What you see in the table are the band gaps of 11 crystals that contain oxygen, calculated with LDA using ABINIT 10.8.3. These calculations use structures that were relaxed with a different method, PBE. Keep in mind that the mean atomic mass comes from the formula, not from the calculations.

```
crystal           structure  mean atomic mass (u)  band gap (eV)
HfPbO3     cubic perovskite                 86.74          2.280
HfSiO4                F-43m                 45.10          4.718
LiYTeO                 P3m1                 59.86          0.158
Mg2GeSnO6                R3                 33.59          2.861
SiO2               I4_1/amd                 20.03          5.774
ZrSiO4              P-42_1m                 30.55          2.591
ZrTi3O8               P-4m2                 30.23          2.010
Ba2ZrTiO6              P4mm                 50.97          1.743
SiO2               P4_12_12                 20.03          5.335
Mo4O5                  I4/m                 51.53          0.000
RbAlSiO4               P6_3                 29.22          4.298
```

The mean atomic mass and the band gap mostly pull in opposite directions here. Where the mean atomic mass is higher, the band gap is usually smaller. One pair that breaks the pattern is HfSiO4 and ZrTi3O8. The mean atomic mass of HfSiO4 is 45.10 u and that of ZrTi3O8 is 30.23 u, yet the band gap of HfSiO4, 4.718 eV, is larger than the 2.010 eV of ZrTi3O8. If you scan the band gap column, the top value belongs to SiO2 (I4_1/amd) with 5.774 eV and the bottom value to Mo4O5 with 0.000 eV. Group the crystals into those that contain silicon, 5 of them, and the others. The mean band gap is 4.543 eV for the first group and 1.509 eV for the second.